**A computational survey of estimated Vickers hardness and lattice parameter b in crystals of space group Amm2 that contain phosphorus**

This table lists 14 crystals of space group Amm2 that contain phosphorus together with their estimated Vickers hardness and lattice parameter b, each computed with PET-MAD-S 1.6 as implemented in UPET 0.3.1.

| crystal | estimated Vickers hardness (GPa) | b (Å) |
|---|---|---|
| Al2Ga2SbP3 | 5.99 | 7.987 |
| AlGa3SbP3 | 6.09 | 7.987 |
| AlB3SbP3 | 11.71 | 7.208 |
| AlInB2P4 | 10.16 | 7.049 |
| AlB3Sb2P2 | 11.09 | 7.370 |
| Al4SbAsP2 | 5.79 | 8.067 |
| AlIn3Sb2P2 | 3.91 | 8.570 |
| Al3In3Sb2AsP3 | 4.77 | 8.293 |
| GaIn3Sb3P | 3.56 | 8.887 |
| AlIn3SbP3 | 4.31 | 8.380 |
| Ga4As3P | 6.39 | 7.942 |
| In4As3P | 3.77 | 8.564 |
| AlGa3Sb2P2 | 5.55 | 8.182 |
| Al4As3P | 6.32 | 7.961 |

The highest estimated Vickers hardness in the table belongs to AlB3SbP3 (11.71 GPa), and the lowest to GaIn3Sb3P (3.56 GPa). On the whole, the data show an inverse tendency, with a lower estimated Vickers hardness mostly found alongside a larger lattice parameter b. Comparing AlB3SbP3 with AlInB2P4 illustrates a departure from the trend. With a lattice parameter b of 7.208 Å against 7.049 Å, AlB3SbP3 might be expected to follow the pattern, yet its estimated Vickers hardness of 11.71 GPa is higher than the 10.16 GPa found for AlInB2P4. Averaged over the 3 crystals that contain boron, the estimated Vickers hardness is 10.99 GPa. For the other crystals the mean is 5.13 GPa. The series Al4As3P 6.32 GPa, Ga4As3P 6.39 GPa, In4As3P 3.77 GPa differs only in one element, taken from successive rows of the same group, yet shows no monotonic trend in the estimated Vickers hardness.